Calculated effective electron mass and formation energy (method PBEsol, code SIESTA 5.4.2) are tabulated for 12 crystals that contain lithium.

| crystal | structure | electron mass (mₑ) | formation energy (eV/atom) |
|---|---|---|---|
| LiHF2 | R-3m | 0.72 | −2.44 |
| Li4Mg2SiGeO8 | Pm | 0.46 | −2.43 |
| Na3LiB4O8 | P1 | 0.60 | −2.33 |
| Li6SbAsO8 | P2 | 0.58 | −1.87 |
| Li4H8I3ClO4 | Pm | 0.34 | −1.36 |
| NaLi3Nb4N8 | R-3m | 0.54 | −1.21 |
| LiInS2 | R-3m | 0.45 | −1.01 |
| Li12WMoN8 | P-4m2 | 2.71 | −0.97 |
| LiGaSnS4 | I-4 | 0.35 | −0.77 |
| Li4Mg4BiAs3 | P-43m | 0.15 | −0.63 |
| NaLi2Sb | Heusler | 0.26 | −0.61 |
| Li4Mg4Bi3As | P-43m | 0.05 | −0.47 |

Across the table, the effective electron mass largely falls as the formation energy rises. Li12WMoN8 and Li4Mg2SiGeO8 do not follow this: Li12WMoN8 has the higher formation energy (−0.97 eV/atom against −2.43 eV/atom), but its effective electron mass is larger (2.71 mₑ against 0.46 mₑ). The 4 crystals that contain oxygen have a mean formation energy of −2.00 eV/atom. For the others, the mean is −1.01 eV/atom.

Calculations of this kind say nothing about synthesisability. Some of the crystals listed are known only on paper.